We consider here 10 crystals that contain cadmium, whose volume per atom, band gap and effective electron mass were computed with PBE+D3 in GPAW and are listed in the table that follows.

| crystal | volume per atom (Å³) | band gap (eV) | electron mass (mₑ) |
|---|---|---|---|
| CdHgBr4 (P-4m2) | 33.7 | 1.804 | 0.31 |
| CdHgI4 (P-4m2) | 41.5 | 1.562 | 0.25 |
| MgGa3InCdO8 (R3m) | 11.9 | 1.846 | 0.22 |
| Cd2PbTe3 (P3m1) | 38.3 | 1.020 | 0.20 |
| Be2CdHgS4 (P3m1) | 19.4 | 1.186 | 0.19 |
| Ca2CdHgS4 (P3m1) | 28.2 | 0.993 | 0.16 |
| Zn3CdSe2S2 (P3m1) | 22.3 | 0.807 | 0.12 |
| Zn2CdHgS4 (P3m1) | 22.3 | 0.788 | 0.12 |
| Zn3CdTe2SeS (Cm) | 25.9 | 0.782 | 0.10 |
| Zn3CdTe2Se2 (Cmm2) | 26.8 | 0.788 | 0.08 |

Taken as a whole, the table shows the band gap increasing with the effective electron mass, albeit not in every case. Compare CdHgBr4 with MgGa3InCdO8: the effective electron mass is larger for CdHgBr4 (0.31 mₑ, against 0.22 mₑ), whereas the band gap is smaller (1.804 eV, against 1.846 eV). The effective electron mass is largest for CdHgBr4, with 0.31 mₑ, and smallest for Zn3CdTe2Se2, with 0.08 mₑ.

The band gaps obtained with PBE+D3 are, as a rule, smaller than those found by experiment.